Computed Young's modulus, bulk modulus, mean nearest-neighbour distance and formation energy for a set of crystals that contain arsenic

Calculations with PET-OMAD-S in UPET 0.3.1 provided the Young's modulus, bulk modulus, mean nearest-neighbour distance and formation energy of 17 crystals that contain arsenic, which are presented in the following table.

| crystal | structure | Young's modulus (GPa) | bulk modulus (GPa) | mean nearest-neighbour distance (Å) | formation energy (eV/atom) |
|---|---|---|---|---|---|
| Cs8Mg4Sb3AsI4 | P1 | 11 | 12 | 3.1541 | -0.8538 |
| K2TiAs2 | Ibam | 25 | 23 | 2.8099 | -0.6222 |
| Sb2As2Te5Se | Cm | 48 | 39 | 2.8384 | -0.0795 |
| Ga6As | R-3m | 55 | 44 | 2.4239 | 0.0169 |
| Ga3In3Sb5As | Cm | 59 | 47 | 2.6312 | -0.1140 |
| Al3GaIn5Sb3As6 | P31m | 67 | 53 | 2.5735 | -0.1791 |
| Ga3In3Sb2AsP3 | Cm | 73 | 57 | 2.4816 | -0.1653 |
| GaInAs2 | P3m1 | 75 | 58 | 2.5050 | -0.2245 |
| AlIn2AsP2 | Cm | 81 | 65 | 2.4550 | -0.2918 |
| Al3GaSb2As2 | Cmm2 | 81 | 57 | 2.5265 | -0.2324 |
| AlGa2In2As3P2 | Cm | 84 | 65 | 2.4361 | -0.2994 |
| AlGa5As6 | Cm | 91 | 66 | 2.4506 | -0.3258 |
| Al4SbAsP2 | I-42m | 93 | 69 | 2.4355 | -0.3864 |
| Al5B2Sb2As5 | R3m | 105 | 75 | 2.3473 | -0.1579 |
| Al5GaAsP5 | Pmm2 | 106 | 79 | 2.3721 | -0.5145 |
| Zr4As5P3 | Pm | 187 | 119 | 2.6587 | -0.9699 |
| TaNb2VAs2P2 | Pmm2 | 238 | 172 | 2.4902 | -0.8416 |

TaNb2VAs2P2 shows the highest bulk modulus in the set, 172 GPa, while the lowest bulk modulus, 12 GPa, is found for Cs8Mg4Sb3AsI4. In the majority of cases, the crystals of higher bulk modulus are also those of higher Young's modulus. One departure from the trend concerns GaInAs2 and Al3GaSb2As2. With 58 GPa against 57 GPa, GaInAs2 has the higher bulk modulus, but its Young's modulus (75 GPa) is lower than that of Al3GaSb2As2 (81 GPa).